This table collects calculated values for 8 films that contain zinc. The properties shown are ionisation energy, electron affinity and band gap, and every value comes from PW91 calculations in GPAW 26.7.0. The atomic positions and cell shapes come from an earlier relaxation with PBEsol.

```
crystal           crystal structure                     film  ionisation energy (eV)  electron affinity (eV)  band gap (eV)
ZnO(10-10)                 wurtzite                    8.4 Å                    5.94                     4.9          1.078
ZnCdSe2(11-20)                 P3m1                    8.3 Å                    5.86                     4.1          1.790
ZnHgSeS(11-20)                  R3m                    4.1 Å                    5.71                     3.8          1.901
ZnCdHgSe3(11-20)               P3m1                    4.2 Å                    5.66                     3.9          1.725
MgZn2SnO4(010)                    –  11 Å, Sn at the surface                    5.39                     3.3          2.116
MgZn2CdO4(010)                    –  11 Å, Cd at the surface                    5.14                     4.5          0.681
ZnP2(001)                  P4_12_12                    4.6 Å                    5.06                     3.5          1.536
MgZnNF(11-20)                 P-6m2                    7.0 Å                    4.63                     3.3          1.379
```

- As a rule, crystals with a higher ionisation energy also have a larger electron affinity, though the rule does not hold in every case.
- We can see an exception when we compare ZnHgSeS(11-20) with MgZn2CdO4(010). ZnHgSeS(11-20) has the higher ionisation energy (5.71 eV against 5.14 eV), and yet its electron affinity of 3.8 eV is smaller than the 4.5 eV of MgZn2CdO4(010).
- If we pick out the 3 crystals that contain oxygen, their mean electron affinity comes to 4.2 eV. The others have a mean electron affinity of 3.7 eV.